### A comparison of crystals that contain oxygen by density and mean nearest-neighbour distance

My calculations with MACE-MPA-0 in MACE gave the density and mean nearest-neighbour distance of the 7 crystals that contain oxygen shown in the table. The mean atomic mass in the table is not a result of my calculations. It follows directly from the formula of each crystal.

```
crystal      structure  mean atomic mass (u)  density (g/cm³)  mean nearest-neighbour distance (Å)
Zr4Ti3SnO16       Pmm2                  36.8             4.97                               2.0468
GaIn3O6            R-3                  51.0             6.84                               2.0806
LaMnO3            R-3c                  48.4             6.41                               2.1063
Ti4O5             I4/m                  30.2             4.87                               2.0467
HfIn2CdO6        P-6m2                  61.7             7.06                               2.0892
Y6WO12             R-3                  47.9             5.67                               2.1214
Ca2ZrSnO6       P4/mmm                  38.6             4.60                               2.2120
```

When I compared the density with the mean atomic mass, a higher density was most of the time linked to a higher mean atomic mass. I noticed at least one case that does not fit. With 4.97 g/cm³, the density of Zr4Ti3SnO16 is higher than the 4.60 g/cm³ of Ca2ZrSnO6, but the mean atomic mass of Zr4Ti3SnO16 is lower, at 36.8 u against 38.6 u. Density is the mean atomic mass divided by the volume per atom. For Ca2ZrSnO6 the volume per atom is 13.9 Å³, and for Zr4Ti3SnO16 it is 12.3 Å³. This is why Ca2ZrSnO6 is less dense than Zr4Ti3SnO16, even though its atoms are heavier. Of all the crystals in the table, HfIn2CdO6 has the highest density (7.06 g/cm³) and Ca2ZrSnO6 the lowest (4.60 g/cm³).